### Crystals of space group P4/mmm: formation energy, density and volume per atom from calculation

The formation energy, density and volume per atom shown for these 9 crystals of space group P4/mmm are calculated values, obtained with PBE in VASP. The mean atomic mass is not a calculated result. It follows directly from the chemical formula.

```
crystal    formation energy (eV/atom)  density (g/cm³)  mean atomic mass (u)  volume per atom (Å³)
TiAg3                           0.044            8.800                    93                17.524
LuNbPb2O6                      −2.145            8.767                    78                14.741
Hf3SnO8                        −2.944            9.835                    65                11.005
LiZr2BiO6                      −2.452            5.834                    49                14.072
LiSbS2                         −0.623            3.967                    48                20.180
Ca2TaSnO6                      −2.408            5.746                    48                13.749
TiInCN                          0.113            6.583                    47                11.901
ScAlIn2O6                      −1.777            5.557                    40                11.880
Sr2TiVO6                       −2.954            5.152                    37                11.926
```

In most rows, mean atomic mass and density move together: a higher mean atomic mass usually comes with a higher density. LiSbS2 and ScAlIn2O6 do not fit the pattern. The mean atomic mass of LiSbS2, 48 u, is higher than that of ScAlIn2O6, 40 u, but its density is lower: 3.967 g/cm³ versus 5.557 g/cm³. Density is mean atomic mass over volume per atom. For LiSbS2 the volume term wins: its atoms take up 20.180 Å³ each against 11.880 Å³ for ScAlIn2O6, which more than offsets their greater mass and makes it the less dense of the two.